Computed values of band gaps for crystals that contain oxygen

The table below lists the band gaps of 8 crystals that contain oxygen, calculated with mBJ in VASP. All calculations start from geometries relaxed with PBE. Unlike the other columns, the mean atomic mass is not obtained from the calculations but from the composition.

| crystal | structure | band gap (eV) | mean atomic mass (u) |
|---|---|---|---|
| Al3GaO6 | R-3 | 6.4 | 24.7 |
| SnC2O6 | C222 | 3.8 | 26.5 |
| HfSi3O8 | P-4 | 7.9 | 32.6 |
| ZrO2 | fluorite | 4.4 | 41.1 |
| Ba2ZrTiO6 | Fm-3m | 3.2 | 51.0 |
| SrZrTiPbO6 | Pmm2 | 3.1 | 53.0 |
| SrZr2PbO6 | P4/mmm | 4.1 | 57.3 |
| RbHf2AlS4O2 | Cmmm | 1.4 | 63.0 |

There is a general tendency for the mean atomic mass to be lower in crystals whose band gap is larger. The tendency does not hold for ZrO2 and SnC2O6. Although the band gap of ZrO2 is larger (4.4 eV, compared with 3.8 eV), its mean atomic mass of 41.1 u is higher than the 26.5 u of SnC2O6. Of the crystals in the table, HfSi3O8 has the largest band gap (7.9 eV) and RbHf2AlS4O2 the smallest (1.4 eV).